This section reports the minimum optical phonon frequency, maximum zone-centre phonon frequency without LO shift and mean nearest-neighbour distance of 12 crystals of four elements. The values were calculated with UPET, using PET-OMat-S.

```
crystal,structure,min. optical phonon at Γ (cm⁻¹),"max. phonon at Γ, no LO shift (cm⁻¹)",mean nearest-neighbour distance (Å)
Ta2MnCrW2,C2/m,98.43,343.83,2.66
Co2Pt2SnSb,R3m,36.50,180.84,2.63
ZrTiIrMo,F-43m,157.42,238.20,2.79
LaMgNi2S6,Fm-3m,-226.25,394.40,2.44
Fe2NiPtB2,Fmm2,-140.22,500.52,2.19
TiAlCoMo,Pmmm,104.04,382.99,2.58
NaCuB2Te4,I422,-87.86,602.50,2.48
Hf4In2BO,P-3m1,41.40,559.30,2.50
La2FeCoO6,Fm-3m,-198.86,699.80,2.08
ZrHf2RuN4,Pmmm,-125.71,600.24,2.22
Si6Ge7Pb2C,P3m1,18.83,689.84,2.38
CuRuBC,Amm2,138.70,834.66,1.89
```

In general, the mean nearest-neighbour distance is smaller where the maximum zone-centre phonon frequency without LO shift is higher. A counterexample is NaCuB2Te4, whose maximum zone-centre phonon frequency without LO shift (602.50 cm⁻¹) is higher than that of Fe2NiPtB2 (500.52 cm⁻¹) but whose mean nearest-neighbour distance (2.48 Å) is larger than the value for Fe2NiPtB2 (2.19 Å). The smallest mean nearest-neighbour distance was calculated for CuRuBC, 1.89 Å, whereas ZrTiIrMo reaches the largest mean nearest-neighbour distance in the set, 2.79 Å.

It should be noted that the negative values in the phonon table represent imaginary frequencies. These indicate that the structure, as given, is not stable.